### Comparison of densities of states near the Fermi level across crystals that contain germanium

Calculations with r2SCAN in GPAW 26.7.0 gave the densities of states near the Fermi level of the 19 crystals that contain germanium shown below. The crystal structures were relaxed beforehand with PBE. Mean atomic mass is determined by the formula and was not calculated.

| crystal | mean atomic mass (u) | DOS within 0.2 eV of the Fermi level (states/eV per atom) |
|---|---|---|
| Ga2GeC (P6_3/mmc) | 56.02 | 0.19 |
| TiNbSi2Ge2 (C2) | 57.03 | 0.27 |
| YAl2Ge2 (P-3m1) | 57.63 | 0.29 |
| Si2GeSn (P3m1) | 61.88 | 0.19 |
| YAlGe (Cmcm) | 62.84 | 0.25 |
| FeGe (P2_13) | 64.24 | 0.76 |
| TiTaSi3Ge (C2) | 64.28 | 0.26 |
| Ge7C (P-43m) | 65.05 | 0.08 |
| Si3GeSn2 (Cm) | 65.72 | 0.06 |
| CoMoGe (P-62m) | 75.84 | 0.55 |
| TaMoSi2Ge2 (Amm2) | 79.72 | 0.27 |
| NbMo2Ge6 (C222) | 80.07 | 0.38 |
| Ge5Sn (P3m1) | 80.31 | 0.04 |
| RhGe (Pnma) | 87.77 | 0.48 |
| PdGe (Pnma) | 89.53 | 0.26 |
| WSiGe (Cmcm) | 94.85 | 0.12 |
| PtGe2 (Pnnm) | 113.45 | 0.35 |
| GeSn3Pb2 (Imm2) | 140.53 | 0.16 |
| AuGe2Pb2 (Aea2) | 151.33 | 0.43 |

The highest density of states near the Fermi level in the table belongs to FeGe (0.76 states/eV per atom), the lowest to Ge5Sn (0.04 states/eV per atom). No clear relation between mean atomic mass and density of states near the Fermi level is apparent in this table. Crystals that contain tin, 4 in number, show a mean density of states near the Fermi level of 0.11 states/eV per atom, while the others show 0.33 states/eV per atom.